**Computed density and mean nearest-neighbour distance of crystals that contain carbon**

We computed density and mean nearest-neighbour distance with CHGNet 0.3.0 in the chgnet package for 14 crystals that contain carbon, and the table gives the results. The mean atomic mass simply comes from the formula and is not an output of the calculations.

```
crystal    structure  density (g/cm³)  mean atomic mass (u)  mean nearest-neighbour distance (Å)
Si2C3          I-4m2             3.22                  18.4                                 1.82
CO2           P3_121             3.30                  14.7                                 1.39
Hf2CN             Pm            13.11                  95.7                                 2.27
TiVCN         P4/mmm             5.49                  31.2                                 2.10
Zr2Ti2CN3        R3m             6.20                  41.5                                 2.20
HfC           P6_3mc            10.98                  95.3                                 2.19
Hf4CN3          C2/m            13.39                  96.0                                 2.27
Ga4CN2O        I-42m             5.72                  41.9                                 1.96
Nb6P5C          P2/m             6.37                  60.4                                 2.40
Nb2CN             Pm             7.80                  53.0                                 2.20
TiSiC2        P6_3mc             3.58                  25.0                                 1.92
GeSn2C        Pmn2_1             6.10                  80.5                                 2.35
LaRu3C2       P6/mmm             9.76                  77.7                                 2.32
CuC6          P6/mmm             3.52                  19.4                                 1.58
```

For the mean nearest-neighbour distance, the extremes are Nb6P5C (2.40 Å) and CO2 (1.39 Å). On the whole, the mean nearest-neighbour distance follows the mean atomic mass: a crystal with a higher mean atomic mass usually has a larger mean nearest-neighbour distance. The tendency does not hold for Hf2CN compared with Nb6P5C. Although the mean atomic mass of Hf2CN is higher, at 95.7 u against 60.4 u, its mean nearest-neighbour distance of 2.27 Å is smaller than the 2.40 Å of Nb6P5C.